### Calculated minimum direct gap, effective hole mass, formation energy and mean nearest-neighbour distance for crystals of space group P-3m1

The table below gives the minimum direct gap, effective hole mass, formation energy and mean nearest-neighbour distance of 14 crystals of space group P-3m1, as calculated with r2SCAN in VASP 6.6.1.

```
crystal     minimum direct gap (eV)  hole mass (mₑ)  formation energy (eV/atom)  mean nearest-neighbour distance (Å)
Ag3Bi2SbS6                     1.01             0.3                       −0.28                                 2.79
AlInCu2S4                      1.56             0.8                       −0.66                                 2.22
BaSrCd4As4                     0.65             0.1                       −0.79                                 2.85
SrAg2Te2                       1.37             0.3                       −0.87                                 2.97
BaMg2Sb2                       1.93             0.3                       −0.95                                 3.03
SrAg2Se2                       0.97             0.3                       −1.03                                 2.82
Li6I3N                         2.75             1.2                       −1.06                                 2.48
SrAg2S2                        1.24             0.4                       −1.06                                 2.72
Na2AgI3                        3.13             1.0                       −1.19                                 3.15
YAl5N6                         1.60             0.5                       −1.41                                 2.08
Mg4ZnSnO6                      1.02             1.1                       −2.35                                 2.14
LaBiO3                         2.95             1.9                       −2.49                                 2.40
Zr3SnPb2O9                     2.63             0.5                       −2.65                                 2.19
La2ScAl3O9                     2.61             0.8                       −3.51                                 2.01
```

A tendency can be seen for the effective hole mass to be larger where the minimum direct gap is larger. This does not hold for BaMg2Sb2 and Mg4ZnSnO6. The minimum direct gap of BaMg2Sb2 is larger (1.93 eV against 1.02 eV), but its effective hole mass is smaller, at 0.3 mₑ against 1.1 mₑ. The 4 crystals that contain strontium have a mean effective hole mass of 0.3 mₑ, and the others one of 0.8 mₑ. Of all crystals listed, LaBiO3 has the largest effective hole mass, at 1.9 mₑ, and BaSrCd4As4 the smallest, at 0.1 mₑ. Ag3Bi2SbS6 and Mg4ZnSnO6 have nearly the same minimum direct gap (1.01 eV and 1.02 eV), but clearly different effective hole masses: 0.3 mₑ and 1.1 mₑ.